# Calculated minimum direct gaps for crystals of four elements

For 12 crystals of four elements, the table reports the minimum direct gaps, computed at the PBEsol level in CP2K 2026.2. Before the present calculations, each structure was relaxed with PBE. The mean atomic mass is determined by the formula and is therefore independent of the method used.

```json
[
  {"crystal": "Sr2ZrHfO6", "structure": "P4/m", "minimum direct gap (eV)": 3.63, "mean atomic mass (u)": 54.09},
  {"crystal": "ZrHfSi2O8", "structure": "I-4", "minimum direct gap (eV)": 4.46, "mean atomic mass (u)": 37.82},
  {"crystal": "ScAlIn2N4", "structure": "P-42m", "minimum direct gap (eV)": 1.45, "mean atomic mass (u)": 44.70},
  {"crystal": "LiInTl2Cl6", "structure": "P-3m1", "minimum direct gap (eV)": 3.39, "mean atomic mass (u)": 74.32},
  {"crystal": "BaHfFe2O6", "structure": "R3", "minimum direct gap (eV)": 1.10, "mean atomic mass (u)": 52.35},
  {"crystal": "Ca2TiSnO6", "structure": "Pmm2", "minimum direct gap (eV)": 3.19, "mean atomic mass (u)": 34.27},
  {"crystal": "NaLaHf2O6", "structure": "Fm-3m", "minimum direct gap (eV)": 2.98, "mean atomic mass (u)": 61.49},
  {"crystal": "HfTiMn2O6", "structure": "R3", "minimum direct gap (eV)": 1.62, "mean atomic mass (u)": 43.22},
  {"crystal": "Ba2HfTiO6", "structure": "P4/mmm", "minimum direct gap (eV)": 1.96, "mean atomic mass (u)": 59.70},
  {"crystal": "KScZr2O6", "structure": "P4/mmm", "minimum direct gap (eV)": 1.97, "mean atomic mass (u)": 36.25},
  {"crystal": "Ba2YNbO6", "structure": "P4/mmm", "minimum direct gap (eV)": 0.18, "mean atomic mass (u)": 55.25},
  {"crystal": "LaSc2SbO6", "structure": "R32", "minimum direct gap (eV)": 1.07, "mean atomic mass (u)": 44.66}
]
```

Of the crystals listed, ZrHfSi2O8 has the largest minimum direct gap (4.46 eV) and Ba2YNbO6 the smallest (0.18 eV). Within the present data, the minimum direct gap gives little indication of the mean atomic mass.